**Calculated volume per atom and density for crystals of space group Immm**

For this table I ran the unnamed code with PBE on 12 crystals of space group Immm and took their volume per atom and density from the output. I added the mean atomic mass for comparison, but it comes straight from the formula rather than from the calculations.

| crystal | mean atomic mass (u) | volume per atom (Å³) | density (g/cm³) |
|---|---|---|---|
| RbBr | 83 | 43.0 | 3.2 |
| KNbO2 | 41 | 29.3 | 2.3 |
| K2SiB2 | 26 | 29.0 | 1.5 |
| Na4AlO | 22 | 25.6 | 1.5 |
| Au2Sb | 172 | 20.7 | 13.8 |
| Zn | 65 | 15.3 | 7.1 |
| MgSi4N2 | 24 | 15.1 | 2.6 |
| Cr2MoGe6 | 71 | 14.5 | 8.1 |
| HfC5 | 40 | 13.7 | 4.8 |
| Be2Si | 15 | 12.3 | 2.1 |
| GaB2 | 30 | 11.7 | 4.3 |
| Fe | 56 | 10.8 | 8.6 |

I averaged the density separately: 2.1 g/cm³ for the 3 crystals that contain silicon, and 6.0 g/cm³ for the rest. As far as I can see, mean atomic mass and density tend to rise together here.

An exception I noticed is RbBr: its mean atomic mass of 83 u is above the 56 u of Fe, but its density, 3.2 g/cm³, is lower than the 8.6 g/cm³ I get for Fe. I should explain why RbBr is less dense than Fe when its atoms are heavier. Its volume per atom is 43.0 Å³, compared with 10.8 Å³ for Fe, and that outweighs the extra mass. The same happens with KNbO2 and GaB2. The mean atomic mass is 41 u for KNbO2 and 30 u for GaB2, so the mean atomic mass of KNbO2 is higher, and still the density of KNbO2 (2.3 g/cm³) is lower than that of GaB2 (4.3 g/cm³). Although the atoms of KNbO2 are heavier than those of GaB2, each takes up more room (29.3 Å³ against 11.7 Å³), and that is why KNbO2 is the less dense of the two.